# Computed values for crystals of space group P4/mmm: bulk modulus, Poisson's ratio and elastic constant C33

Calculated bulk modulus, Poisson's ratio and elastic constant C33 are given for 11 crystals of space group P4/mmm. The calculations were done with SevenNet-0 in SevenNet.

| crystal | bulk modulus (GPa) | Poisson's ratio | C33 (GPa) |
|---|---|---|---|
| Ba2LiScO4 | 67.4 | 0.2596 | 107 |
| Ba2Sn3PbO9 | 139.9 | 0.2628 | 252 |
| BaCaSn2O6 | 137.7 | 0.2754 | 257 |
| ZrTaC2 | 299.9 | 0.2884 | 625 |
| BaHfAl2O6 | 205.1 | 0.3022 | 340 |
| Sr2HfNbO6 | 160.9 | 0.3054 | 305 |
| TaNbC2 | 307.3 | 0.3097 | 612 |
| TiPbTeO2 | 87.6 | 0.3481 | 109 |
| Zr2SeN | 189.4 | 0.3804 | 332 |
| LuGaIn2 | 53.3 | 0.4025 | 54 |
| InAg2Ge | 72.4 | 0.4834 | 86 |

At the top of the range in bulk modulus stands TaNbC2, with 307.3 GPa. At the bottom stands LuGaIn2, with 53.3 GPa. On the whole, the elastic constant C33 is higher in crystals whose bulk modulus is higher. The trend is not without exceptions. One exception is Ba2Sn3PbO9 compared with BaCaSn2O6: Ba2Sn3PbO9 has the higher bulk modulus of the two (139.9 GPa against 137.7 GPa), yet its elastic constant C33 is lower (252 GPa against 257 GPa).